### Calculated density and volume per atom for crystals with the fcc structure

This section reports calculated density and volume per atom for 8 crystals with the fcc structure. All values come from PBE0 calculations carried out in the unnamed plane-wave code.

| crystal | density (g/cm³) | volume per atom (Å³) |
|---|---|---|
| Cs | 1.8 | 123.1 |
| Sr | 2.5 | 58.6 |
| Pb | 11.2 | 30.6 |
| Sb | 7.6 | 26.6 |
| Hf | 13.1 | 22.7 |
| Ti | 4.6 | 17.2 |
| Pt | 21.7 | 15.0 |
| Pd | 12.0 | 14.7 |

As a rule, though not without exceptions, the crystals with a higher density are those with a smaller volume per atom. An exception is Pb compared with Ti: although the density of Pb is higher (11.2 g/cm³ against 4.6 g/cm³), its volume per atom is larger (30.6 Å³ against 17.2 Å³). Pb takes up more volume per atom than Ti, yet its atoms weigh 207.2 u on average against 47.9 u. This heavier mean mass accounts for its greater density. At 21.7 g/cm³, the density of Pt exceeds that of every other entry, and at 1.8 g/cm³, the density of Cs is below all the rest.